## Crystals of space group P-3m1: computed elastic constant C33, shear modulus and elastic constant C13

For 10 crystals of space group P-3m1, the elastic constant C33, shear modulus and elastic constant C13 given here come from MACE-MPA-0 calculations run in MACE 0.3.16.

| crystal | C33 (GPa) | shear modulus (GPa) | C13 (GPa) |
|---|---|---|---|
| TiNb2MoN4 | 701.2 | 163.8 | 227.8 |
| Hf5NbC2N4 | 426.8 | 151.9 | 192.5 |
| Zr3HfRu2N6 | 482.1 | 95.5 | 153.1 |
| Co2PdSi6 | 246.2 | 51.4 | 141.2 |
| ZrTa2Ge3 | 188.9 | 59.2 | 121.2 |
| Ba3ZrTi2O9 | 284.5 | 93.2 | 91.2 |
| La2SeO2 | 161.8 | 43.0 | 64.1 |
| NiAu2PdSn4 | 162.0 | 27.5 | 58.4 |
| Ba2Li2Mg2O5 | 178.4 | 32.4 | 55.2 |
| LaMg2Ge2 | 68.3 | 25.6 | 24.8 |

A higher elastic constant C33 generally goes with a higher shear modulus across these crystals. Zr3HfRu2N6 and Hf5NbC2N4 go against this tendency: Zr3HfRu2N6 has the higher elastic constant C33 (482.1 GPa against 426.8 GPa), yet its shear modulus is lower (95.5 GPa against 151.9 GPa).